Table of band gaps for crystals that contain oxygen

Calculations with PBEsol in GPAW 26.7.0 give the band gaps of the 16 crystals that contain oxygen listed below. The crystal structures had been relaxed with PBE before these calculations. Unlike the other columns, the mean atomic mass comes from the chemical formula, not from the calculations.

```json
[
  {"crystal": "MgSiO3 (C2/m)", "mean atomic mass (u)": 20, "band gap (eV)": 4.4},
  {"crystal": "SrTiO3 (I4/mcm)", "mean atomic mass (u)": 37, "band gap (eV)": 1.9},
  {"crystal": "Y2SiGeO7 (Cm)", "mean atomic mass (u)": 36, "band gap (eV)": 4.3},
  {"crystal": "YScO3 (R3c)", "mean atomic mass (u)": 36, "band gap (eV)": 4.5},
  {"crystal": "HfSiO4 (P2_1/c)", "mean atomic mass (u)": 45, "band gap (eV)": 3.0},
  {"crystal": "MgZrO3 (R-3)", "mean atomic mass (u)": 33, "band gap (eV)": 4.5},
  {"crystal": "CaCu3Os4O12 (Im-3)", "mean atomic mass (u)": 59, "band gap (eV)": 0.0},
  {"crystal": "HfIn2SiO7 (Cm)", "mean atomic mass (u)": 50, "band gap (eV)": 2.6},
  {"crystal": "SiGeSn2O8 (Cmmm)", "mean atomic mass (u)": 39, "band gap (eV)": 1.0},
  {"crystal": "Ca2SiCO6 (R32)", "mean atomic mass (u)": 22, "band gap (eV)": 3.7},
  {"crystal": "GaPO4 (P3_121)", "mean atomic mass (u)": 27, "band gap (eV)": 4.4},
  {"crystal": "Ba2TiSnO6 (Pmm2)", "mean atomic mass (u)": 54, "band gap (eV)": 1.6},
  {"crystal": "ZnHgSn2O6 (R3)", "mean atomic mass (u)": 60, "band gap (eV)": 0.5},
  {"crystal": "Sr2NiWO6 (I4/m)", "mean atomic mass (u)": 51, "band gap (eV)": 0.9},
  {"crystal": "Al3GaO6 (Cm)", "mean atomic mass (u)": 25, "band gap (eV)": 3.6},
  {"crystal": "Zn2Cd3SnO6 (P3m1)", "mean atomic mass (u)": 57, "band gap (eV)": 0.0}
]
```

Averaged over the 4 crystals that contain tin, the band gap is 0.8 eV. For the remaining crystals it is 3.1 eV. Crystals with a larger band gap mostly have a lower mean atomic mass. The tendency does not hold for YScO3 and Ca2SiCO6. The band gap of YScO3 is larger (4.5 eV against 3.7 eV), but its mean atomic mass is higher (36 u against 22 u).